### Results for single layers: band gap and energy above the bulk

The band gap and energy above the bulk of 9 single layers were computed in CP2K at the revPBE+D3(BJ) level and are listed here.

```
crystal,band gap (eV),energy above the bulk (J/m²)
GeSnSe2S2,0.351,0.614
PbO,2.565,0.579
BiSbTe2Se,0.841,0.679
SnPbO2,2.807,0.599
CdCl2,4.084,0.278
CuSnO2,0.000,0.607
Zn2GeP2Cl2,1.172,0.556
BiIO,1.639,0.506
SnS2,1.555,0.572
```

Crystals with a higher energy above the bulk mostly have a smaller band gap. Compare SnPbO2 with Zn2GeP2Cl2: the energy above the bulk is 0.599 J/m² against 0.556 J/m², while the band gap is 2.807 eV against 1.172 eV, so SnPbO2 has the larger band gap despite the higher energy above the bulk.

Likewise, the energy above the bulk of BiSbTe2Se is higher than that of CuSnO2, 0.679 J/m² against 0.607 J/m², yet the band gap of BiSbTe2Se is larger, 0.841 eV against 0.000 eV. SnPbO2 and CuSnO2 have nearly the same energy above the bulk, 0.599 J/m² and 0.607 J/m², but clearly different band gaps: 2.807 eV and 0.000 eV.